The following table holds results for 14 crystals of space group R-3, namely their mean nearest-neighbour distance and elastic constant C11. These were computed with r2SCAN in the unnamed plane-wave code.

| crystal | mean nearest-neighbour distance (Å) | C11 (GPa) |
|---|---|---|
| PdSnBr6 | 2.6058 | 10 |
| CoPtBr6 | 2.5176 | 55 |
| CoPtCl6 | 2.3601 | 66 |
| Ba2SrRuO6 | 2.1291 | 117 |
| CaLa2MnO6 | 2.0368 | 242 |
| Li2NbBiO6 | 1.9670 | 243 |
| La2MnZnO6 | 2.0182 | 271 |
| Li2NbSbO6 | 1.9677 | 288 |
| Lu3GaO6 | 2.0572 | 295 |
| Li2NbVO6 | 1.9053 | 301 |
| Lu6AlGaO12 | 2.0316 | 302 |
| Lu3AlO6 | 2.0084 | 312 |
| ScAlO3 | 1.9182 | 385 |
| MgSiO3 | 1.8100 | 465 |

Across most of the table, the crystals with a larger mean nearest-neighbour distance are the ones with a lower elastic constant C11. One exception is Lu6AlGaO12 compared with Li2NbBiO6: its mean nearest-neighbour distance is larger, 2.0316 Å against 1.9670 Å, but its elastic constant C11 of 302 GPa is higher than the 243 GPa of Li2NbBiO6. Another case that does not follow the tendency is Lu3GaO6 compared with La2MnZnO6. With 2.0572 Å, Lu3GaO6 has the larger mean nearest-neighbour distance of the two, against 2.0182 Å for La2MnZnO6, but its elastic constant C11 of 295 GPa is higher than the 271 GPa found for La2MnZnO6. The highest elastic constant C11 in the table belongs to MgSiO3 (465 GPa), and the lowest to PdSnBr6 (10 GPa).